**The outward shift of the neighbours and maximum gap near the Fermi level of indium vacancies**

The following data cover 10 indium vacancies. Their outward shift of the neighbours and maximum gap near the Fermi level were calculated with PBE+D3(BJ), using VASP 6.6.1.

```
crystal,crystal structure,defect,mean outward shift of neighbours (Å),max. gap near the Fermi level (eV)
GaInS2,R3m,"In vacancy, cell of 27 atoms",0.2,0.98
InS,P-6m2,"In vacancy (site 1 of 2), cell of 31 atoms",-0.4,0.81
Ga2In2SeS3,P3m1,"In vacancy (next to 1 Ga and 3 S), cell of 31 atoms",-0.4,0.81
In2SeS,Cm,"In vacancy (site 1 of 6), cell of 35 atoms",-0.4,0.69
GaInTeSe,R3m,"In vacancy, +1% biaxial strain in the (0001) plane, cell of 27 atoms",-0.5,0.27
In4TeSeS2,P3m1,"In vacancy (site 1 of 4), cell of 31 atoms",-0.7,0.44
GaIn3TeSe3,P3m1,"In vacancy (site 2 of 3), cell of 31 atoms",-0.7,0.28
In4Se3S,P3m1,"In vacancy (site 1 of 4), cell of 31 atoms",-0.8,0.22
InSe,R3m,"In vacancy (site 2 of 2), cell of 27 atoms",-0.8,0.72
GaIn3Se4,P3m1,"In vacancy (site 3 of 3), cell of 31 atoms",-0.8,0.23
```

On the whole, a larger maximum gap near the Fermi level goes with a larger outward shift of the neighbours. One departure from the tendency involves the In vacancy in InSe and the In vacancy in GaInTeSe. Although the In vacancy in InSe has the larger maximum gap near the Fermi level of the two, at 0.72 eV against 0.27 eV, its outward shift of the neighbours of -0.8 Å is smaller than the -0.5 Å of the In vacancy in GaInTeSe. For the 3 crystals that contain tellurium, the maximum gap near the Fermi level averages 0.33 eV. The remaining entries average 0.64 eV. The maximum gap near the Fermi level ranges from 0.22 eV for the In vacancy in In4Se3S to 0.98 eV for the In vacancy in GaInS2.